## Worked example: minimum direct gaps of crystals of space group P3m1

The minimum direct gaps of 12 crystals of space group P3m1 were calculated with B3PW91 in PySCF 2.15.1, and the results are collected in the following table. The crystal structures used here had been relaxed beforehand with another method, PBE. Unlike the other columns, the mean atomic mass needs no calculation of this kind, since it follows from the formula.

| crystal | mean atomic mass (u) | minimum direct gap (eV) |
|---|---|---|
| In2AsP | 83.88 | 0.798 |
| Cd2TeSe | 107.85 | 1.161 |
| SiGe3 | 61.49 | 1.223 |
| Cd3Te2Se | 111.90 | 1.256 |
| GaIn2P3 | 65.38 | 1.446 |
| GaInN2 | 53.14 | 1.494 |
| GaInP2 | 61.62 | 1.584 |
| Zn3Te2Se | 88.39 | 1.666 |
| Ga2AsP | 61.34 | 1.798 |
| Al2AsP | 39.96 | 3.001 |
| SiSnC2 | 42.70 | 3.782 |
| GeSiC2 | 31.18 | 4.618 |

The minimum direct gap ranges from 0.798 eV for In2AsP up to 4.618 eV for GeSiC2. Broadly speaking, the crystals with a larger minimum direct gap are those with a lower mean atomic mass, though the link is a tendency rather than a rule. A case that runs against it is Zn3Te2Se, whose minimum direct gap of 1.666 eV exceeds the 1.223 eV of SiGe3, while its mean atomic mass of 88.39 u is higher than the value for SiGe3, 61.49 u.